**Computed volume per atom, density and formation energy, crystals that contain bismuth**

I ran MACE-MPA-0 calculations in MACE for 8 crystals that contain bismuth and collected their volume per atom, density and formation energy in the table below. The mean atomic mass needs no calculation beyond the formula itself.

```
crystal     structure  volume per atom (Å³)  mean atomic mass (u)  density (g/cm³)  formation energy (eV/atom)
TiAlRuBiO6         R3                11.508                 48.09              6.9                       -2.05
LaAl2BiO6    P4_2/mcm                11.173                 49.78              7.4                       -2.82
Cd2Ag3BiO6       C2/m                16.650                 71.12              7.1                       -0.83
BiSbS3           Immm                24.584                 85.38              5.8                       -0.02
Na2BiSbSe4       Imma                26.991                 86.58              5.3                       -0.69
Ni5CuBi2         Amm2                14.628                 96.87             11.0                        0.12
LaMgBiSb       P4/nmm                29.293                123.49              7.0                       -0.72
Zr2InBiTe2      P-4m2                25.347                126.91              8.3                       -0.56
```

- Of all entries, LaMgBiSb comes out with the largest volume per atom (29.293 Å³). The smallest volume per atom is that of LaAl2BiO6, at 11.173 Å³.
- As a rule in this table, a higher mean atomic mass goes together with a larger volume per atom.
- One pair that does not fit is Ni5CuBi2 (mean atomic mass 96.87 u, volume per atom 14.628 Å³) and BiSbS3 (mean atomic mass 85.38 u, volume per atom 24.584 Å³). The mean atomic mass of Ni5CuBi2 is higher, and still its volume per atom is smaller.
- Among the entries, 3 crystals contain antimony. Their mean volume per atom is 26.956 Å³, while the others average 15.861 Å³.